The table below lists the density, density of states near the Fermi level and Fermi velocity of 15 crystals that contain molybdenum, calculated with PBEsol in GPAW. The mean atomic mass listed in the table is not a calculated result. It follows directly from the chemical formula.

```json
[
  {"crystal": "TaMo3 (Immm)", "mean atomic mass (u)": 117.2, "density (g/cm³)": 12.3, "DOS within 0.2 eV of the Fermi level (states/eV per atom)": 0.46, "mean Fermi velocity (×10⁵ m/s)": 7.5},
  {"crystal": "W3Mo (R-3m)", "mean atomic mass (u)": 161.9, "density (g/cm³)": 17.2, "DOS within 0.2 eV of the Fermi level (states/eV per atom)": 0.49, "mean Fermi velocity (×10⁵ m/s)": 7.9},
  {"crystal": "W2Mo (P-3m1)", "mean atomic mass (u)": 154.5, "density (g/cm³)": 16.5, "DOS within 0.2 eV of the Fermi level (states/eV per atom)": 0.50, "mean Fermi velocity (×10⁵ m/s)": 7.8},
  {"crystal": "W3Mo (Fm-3m)", "mean atomic mass (u)": 161.9, "density (g/cm³)": 17.2, "DOS within 0.2 eV of the Fermi level (states/eV per atom)": 0.52, "mean Fermi velocity (×10⁵ m/s)": 5.3},
  {"crystal": "TiMoN2 (R-3m)", "mean atomic mass (u)": 43.0, "density (g/cm³)": 7.5, "DOS within 0.2 eV of the Fermi level (states/eV per atom)": 0.53, "mean Fermi velocity (×10⁵ m/s)": 5.5},
  {"crystal": "WMo3 (Immm)", "mean atomic mass (u)": 117.9, "density (g/cm³)": 12.7, "DOS within 0.2 eV of the Fermi level (states/eV per atom)": 0.57, "mean Fermi velocity (×10⁵ m/s)": 7.2},
  {"crystal": "WMo3 (R-3m)", "mean atomic mass (u)": 117.9, "density (g/cm³)": 12.7, "DOS within 0.2 eV of the Fermi level (states/eV per atom)": 0.58, "mean Fermi velocity (×10⁵ m/s)": 7.6},
  {"crystal": "VAlMo (I4mm)", "mean atomic mass (u)": 58.0, "density (g/cm³)": 6.6, "DOS within 0.2 eV of the Fermi level (states/eV per atom)": 0.66, "mean Fermi velocity (×10⁵ m/s)": 2.7},
  {"crystal": "AlWMo2 (P2/m)", "mean atomic mass (u)": 100.7, "density (g/cm³)": 11.0, "DOS within 0.2 eV of the Fermi level (states/eV per atom)": 0.70, "mean Fermi velocity (×10⁵ m/s)": 4.1},
  {"crystal": "AlWMo (I4mm)", "mean atomic mass (u)": 102.3, "density (g/cm³)": 11.1, "DOS within 0.2 eV of the Fermi level (states/eV per atom)": 0.77, "mean Fermi velocity (×10⁵ m/s)": 3.5},
  {"crystal": "TiMoSiC (R3m)", "mean atomic mass (u)": 46.0, "density (g/cm³)": 6.0, "DOS within 0.2 eV of the Fermi level (states/eV per atom)": 0.79, "mean Fermi velocity (×10⁵ m/s)": 3.6},
  {"crystal": "CoRuWMo (Pmmm)", "mean atomic mass (u)": 109.9, "density (g/cm³)": 13.5, "DOS within 0.2 eV of the Fermi level (states/eV per atom)": 0.84, "mean Fermi velocity (×10⁵ m/s)": 5.1},
  {"crystal": "CrAlMo (I4mm)", "mean atomic mass (u)": 58.3, "density (g/cm³)": 7.0, "DOS within 0.2 eV of the Fermi level (states/eV per atom)": 0.89, "mean Fermi velocity (×10⁵ m/s)": 2.8},
  {"crystal": "MoN (zinc blende)", "mean atomic mass (u)": 55.0, "density (g/cm³)": 7.5, "DOS within 0.2 eV of the Fermi level (states/eV per atom)": 1.04, "mean Fermi velocity (×10⁵ m/s)": 3.8},
  {"crystal": "MoP (zinc blende)", "mean atomic mass (u)": 63.5, "density (g/cm³)": 5.5, "DOS within 0.2 eV of the Fermi level (states/eV per atom)": 1.05, "mean Fermi velocity (×10⁵ m/s)": 2.6}
]
```

On the whole, the mean atomic mass is higher where the density is higher, though the tendency is not strict. The tendency does not hold for TiMoN2 and MoP. Although the density of TiMoN2 is higher (7.5 g/cm³, compared with 5.5 g/cm³), its mean atomic mass of 43.0 u is lower than the 63.5 u of MoP. Although the atoms of MoP are heavier, it is the less dense of the two because they occupy more room: the volume per atom is 19.274 Å³ for MoP against 9.559 Å³ for TiMoN2. For the 8 entries that contain tungsten, the density averages 14.0 g/cm³. The remaining entries average 7.5 g/cm³.